The following table gives calculated values for the formation energy, density of states near the Fermi level, volume per atom and density of 15 crystals of space group P6_3mc. The calculations were carried out in the unnamed plane-wave code with PBEsol.

```
crystal,formation energy (eV/atom),DOS within 0.2 eV of the Fermi level (states/eV per atom),volume per atom (Å³),density (g/cm³)
TiVWC,-0.1689,1.073,12.8,9.5
CrAlWC,-0.1421,0.731,12.0,9.5
TiRuWC,-0.3672,0.642,12.4,11.5
NbNiGe,-0.4815,0.623,14.1,8.8
CaFeSO,-1.6272,0.596,16.4,3.7
LuPdGe,-0.9332,0.527,18.3,10.7
WSiC2,0.2948,0.359,11.5,8.5
TaC,-0.0459,0.354,13.7,11.7
MoSiC2,0.2794,0.347,11.5,5.4
LuCdGe,-0.4013,0.340,20.4,9.8
TaSiC2,0.0978,0.339,12.2,7.9
TiTaAlC,-0.7167,0.336,13.8,8.0
ZrNiGe,-0.8507,0.266,15.5,7.9
YAuSn,-0.9040,0.147,22.8,9.8
CaCuBi,-0.5015,0.073,22.9,7.5
```

The table suggests an inverse connection between volume per atom and formation energy. Crystals with a larger volume per atom usually show a lower formation energy. Not every crystal fits this picture. For CaCuBi the volume per atom is 22.9 Å³, which is larger than the 16.4 Å³ of CaFeSO, but for CaFeSO the formation energy is -1.6272 eV/atom, and that of CaCuBi, -0.5015 eV/atom, is higher. One more exception can be observed. Here LuCdGe shows a larger volume per atom than TiTaAlC, with 20.4 Å³ against 13.8 Å³, while the formation energy of LuCdGe (-0.4013 eV/atom) is higher than that of TiTaAlC (-0.7167 eV/atom). It is useful to divide the table into two groups. For the 8 crystals that contain carbon, the mean volume per atom is 12.5 Å³. For the other crystals it is 18.6 Å³.